### Crystals that contain selenium: band gaps

In this exercise we look at 20 crystals that contain selenium. Their band gaps were calculated with PBEsol, using ABINIT, and are listed in the table. Before these calculations, the structures had been relaxed with another method, PBE+D3(BJ). Mean atomic masses come straight from the formula, not from the calculations.

| crystal | structure | mean atomic mass (u) | band gap (eV) |
|---|---|---|---|
| W2Se3S | P-3m1 | 106.11 | 0.53 |
| SnSeS | Cc | 76.58 | 1.04 |
| WSeS | P-6m2 | 98.29 | 0.82 |
| GaIn3TeSe3 | P3m1 | 97.34 | 0.19 |
| ZrSe2 | Pa-3 | 83.06 | 0.00 |
| WSe2 | P6_3/mmc | 113.93 | 0.82 |
| Al4Te2SeS | P3m1 | 59.27 | 0.82 |
| AlGaTeSe2 | R3m | 76.45 | 0.00 |
| W2Se3S | P3m1 | 106.11 | 0.76 |
| W2SeS3 | P3m1 | 90.47 | 0.78 |
| SnSeS | P3m1 | 76.58 | 0.64 |
| Al2SeS | P-6m2 | 41.25 | 1.16 |
| WTeSe | Pm | 130.14 | 0.00 |
| ScAsTeSe2 | R3m | 81.08 | 0.22 |
| TaW2MoSe8 | P3m1 | 106.36 | 0.00 |
| MoTeSe | Pm | 100.84 | 0.00 |
| TiSe2 | CdI2 type | 68.60 | 0.00 |
| Mo4Se7S | P3m1 | 80.72 | 0.54 |
| GaSe | P6_3/mmc | 74.35 | 0.73 |
| ZrSe2 | CdI2 type | 83.06 | 0.00 |

Take SnSeS (Cc) (mean atomic mass 76.58 u, band gap 1.04 eV) and AlGaTeSe2 (mean atomic mass 76.45 u, band gap 0.00 eV): nearly the same mean atomic mass, but clearly different band gap. Sorting by mean atomic mass does not bring the band gap into any recognisable order for this set. Averaged over the 9 crystals that contain sulfur, the band gap is 0.79 eV, compared with 0.18 eV for the rest.